## Memo on band gap and effective hole mass of crystals that contain calcium

For 6 crystals that contain calcium I calculated the band gap and effective hole mass with revTPSS in VASP. The results are in the table that follows. All structures used here had already been relaxed with r2SCAN. I derived the mean atomic mass from each formula. It is not an output of the calculations.

```
crystal     structure  band gap (eV)  mean atomic mass (u)  hole mass (mₑ)
BaCaScNbO6         R3          3.328                 41.13           3.212
NaCa4AsO3       P-6m2          0.993                 34.02           2.412
KCa4AsO3        P-6m2          1.440                 35.81           2.223
RbCa4AsO3       P-6m2          1.527                 40.97           2.145
BaCa3Pd2O6         C2          0.631                 47.20           1.742
CaZr2PbO6       I-42m          3.351                 52.57           1.249
```

- The effective hole mass ranges from 1.249 mₑ for CaZr2PbO6 to 3.212 mₑ for BaCaScNbO6.
- The data show an inverse link between effective hole mass and mean atomic mass, although some crystals may not follow it.
- An example against the trend: BaCaScNbO6 has a larger effective hole mass than KCa4AsO3, 3.212 mₑ compared with 2.223 mₑ, and still a higher mean atomic mass, 41.13 u compared with 35.81 u.
- The effective hole mass goes down step by step in NaCa4AsO3 2.412 mₑ, KCa4AsO3 2.223 mₑ, RbCa4AsO3 2.145 mₑ, as one element is exchanged for the element below it in the same group.